**Films that contain indium compared by density of states near the Fermi level and work function**

The table lists density of states near the Fermi level and work function for 16 films that contain indium, all calculated with PBE in Quantum ESPRESSO. The crystal structures were relaxed beforehand with another method, PBEsol.

```
crystal            crystal structure                     film  DOS within 0.2 eV of the Fermi level (states/eV per atom)  work function (eV)
In2Cu3(111)                        –  10 Å, In at the surface                                                      0.292               3.123
La2InAu3(110)                      –   8 Å, In at the surface                                                      0.976               3.371
LaIn3(111)                         –   8 Å, In at the surface                                                      0.889               3.469
Li2InAu(100)                       –   7 Å, Li at the surface                                                      0.488               3.490
LaInPb2(111)                       –   8 Å, Pb at the surface                                                      0.503               3.611
In3Ni2(0001)                       –  10 Å, In at the surface                                                      0.456               4.044
In5Bi3Sb2(100)                     –  12 Å, Sb at the surface                                                      0.437               4.150
Ta6Ga2InC3(10-10)                  –   8 Å, In at the surface                                                      0.556               4.165
LiInAgPd(110)                  F-43m                    9.0 Å                                                      0.453               4.192
ScIn2Se3(001)                      –   8 Å, In at the surface                                                      0.812               4.229
In2Fe3Rh5(110)                     –  10 Å, In at the surface                                                      0.657               4.304
In2SbAs(010)                      Cm                    5.7 Å                                                      0.310               4.332
InCo2Au(100)                       –   7 Å, Co at the surface                                                      1.490               4.491
Mn2AlInGe2(001)                    –  12 Å, In at the surface                                                      0.488               4.535
In2Ni2Au(0001)                     –  10 Å, Au at the surface                                                      0.539               4.631
InAu3(100)                      Pmmn                    9.4 Å                                                      0.402               4.790
```

The density of states near the Fermi level is highest for InCo2Au(100) (1.490 states/eV per atom) and lowest for In2Cu3(111) (0.292 states/eV per atom). Here, knowing the work function of a crystal says little about its density of states near the Fermi level. A clear contrast appears between InCo2Au(100) and Mn2AlInGe2(001): nearly equal in work function (4.491 eV, 4.535 eV), they differ in density of states near the Fermi level (1.490 states/eV per atom, 0.488 states/eV per atom).